Crystals of three elements: computed band gaps

Below you will find band gaps of 15 crystals of three elements. The numbers come from HSE06@PBE calculations run in GPAW 26.7.0. All structures used here come from an earlier relaxation with rev-vdW-DF2. Mean atomic mass is listed for reference only. It comes from the formula, not from the calculations.

\begin{tabular}{lrrr}
\hline
crystal & structure & band gap (eV) & mean atomic mass (u) \\
\hline
Pb2TeSe & C2/m & 1.07 & 155.24 \\
GeIBr & P3m1 & 2.83 & 93.14 \\
WMoTe4 & Pmmn & 1.15 & 131.70 \\
MgGe3O4 & Amm2 & 2.00 & 38.27 \\
B2SeC & P3m1 & 1.42 & 28.15 \\
MgGeO2 & Cmc2\_1 & 2.74 & 32.23 \\
ZnPbS2 & R3m & 1.35 & 84.17 \\
WMo3S8 & P-6m2 & 1.36 & 60.68 \\
W3MoTe8 & Pmm2 & 1.17 & 139.02 \\
In2ICl & Amm2 & 1.39 & 98.00 \\
Sb2TeSe2 & R-3m & 0.51 & 105.81 \\
Pb2TeSe & P4/nmm & 0.69 & 155.24 \\
Lu2Ge2Te5 & P-3m1 & 1.24 & 125.91 \\
MgCdS2 & P-6m2 & 2.11 & 50.21 \\
Mo2TeS3 & P-3m1 & 0.62 & 69.28 \\
\hline
\end{tabular}

The band gap is largest for GeIBr, at 2.83 eV, and smallest for Sb2TeSe2, at 0.51 eV. Sorting by band gap mostly sorts by mean atomic mass in reverse: crystals with a larger band gap generally show a lower mean atomic mass. Compare Lu2Ge2Te5 with Mo2TeS3: Lu2Ge2Te5 has the larger band gap, 1.24 eV against 0.62 eV, and still its mean atomic mass is higher, 125.91 u against 69.28 u.